### Calculated density of states near the Fermi level and Fermi velocity of crystals of space group I-4m2

For 8 crystals of space group I-4m2, the density of states near the Fermi level and Fermi velocity listed here were obtained from calculations with LDA (VWN), carried out in FLEUR. Structural relaxation preceded these calculations and was carried out with PBEsol. The mean atomic mass is not a result of the calculations. It follows directly from the chemical formula.

```
crystal  DOS within 0.2 eV of the Fermi level (states/eV per atom)  mean atomic mass (u)  mean Fermi velocity (×10⁵ m/s)
SiGe                                                         0.365                 50.36                            13.1
GeSn                                                         0.434                 95.67                            12.4
InGe                                                         0.499                 93.72                            10.3
GePb                                                         0.506                139.91                            11.7
NbAl2Ir                                                      0.646                 84.77                             3.2
NbAl2Co                                                      0.762                 51.45                             2.6
NbAl2Pt                                                      0.773                 85.49                             3.3
NbAl2Ni                                                      0.844                 51.39                             2.9
```

Of the crystals in the table, SiGe has the highest Fermi velocity, at 13.1 ×10⁵ m/s, and NbAl2Co the lowest, at 2.6 ×10⁵ m/s. In general, a higher Fermi velocity is accompanied by a lower density of states near the Fermi level, though the relation is not strict. An exception is found in GePb and InGe. The Fermi velocity of GePb is higher (11.7 ×10⁵ m/s against 10.3 ×10⁵ m/s), but its density of states near the Fermi level, at 0.506 states/eV per atom, is higher than that of InGe, at 0.499 states/eV per atom.